Calculated band gaps (method AM05, code Elk) are tabulated for 13 crystals that contain oxygen. Geometries were taken from a prior relaxation with PBEsol. The mean atomic mass is not a result of the calculations. It follows from the formula.

| crystal | mean atomic mass (u) | band gap (eV) |
|---|---|---|
| TiO2 (P4_2/nmc) | 26.62 | 2.40 |
| NiO (R-3m) | 37.35 | 0.53 |
| ZrO2 (P4_2/nmc) | 41.07 | 3.99 |
| K2Na2Br2O (I4/mmm) | 42.85 | 1.29 |
| SnO2 (P4_2/nmc) | 50.24 | 0.95 |
| K2Na2I2O (I4/mmm) | 56.28 | 1.56 |
| CeSO (half-Heusler) | 62.73 | 1.19 |
| LaTaO4 (P-4m2) | 63.98 | 2.00 |
| CdO (wurtzite) | 64.20 | 0.00 |
| HfO2 (P4_2/nmc) | 70.16 | 4.60 |
| LaLuO3 (P3m1) | 72.38 | 4.09 |
| CeSeO (half-Heusler) | 78.36 | 1.02 |
| HfSnSO (P3m1) | 86.31 | 0.00 |

Within one group, the band gap rises with each heavier member of the series TiO2 2.40 eV, ZrO2 3.99 eV, HfO2 4.60 eV. There is no clear relation between band gap and mean atomic mass in this table. Compared with measurement, AM05 band gaps are usually too small.